### Computed band gap and refractive index for crystals of four elements

For this sheet I ran LDA calculations in VASP on 7 crystals of four elements. The table gives the resulting band gap and refractive index. The structures used here had already been relaxed with PBE. I did not calculate the mean atomic mass. It is fixed by the chemical formula alone.

```
crystal	structure	band gap (eV)	mean atomic mass (u)	long-wavelength refractive index
ZnPbSeS	R3m	1.0	95.90	3.051
YScIn2N4	Pmm2	1.3	52.44	3.108
ScAlInN3	P3m1	1.6	38.13	2.896
RbKHfCl6	F-43m	3.9	57.31	1.687
MgPbSeS	R3m	1.6	85.63	2.682
KNaH2S2	Pm	2.6	21.37	1.758
CsTlSnF6	P3m1	4.8	63.33	1.522
```

The band gap and the refractive index tend to move in opposite directions: where the band gap is larger, the refractive index is mostly lower. Not every pair follows this. For YScIn2N4 the band gap is 1.3 eV and for ZnPbSeS it is 1.0 eV, so YScIn2N4 has the larger band gap, yet the refractive index of YScIn2N4, 3.108, is higher than that of ZnPbSeS, 3.051.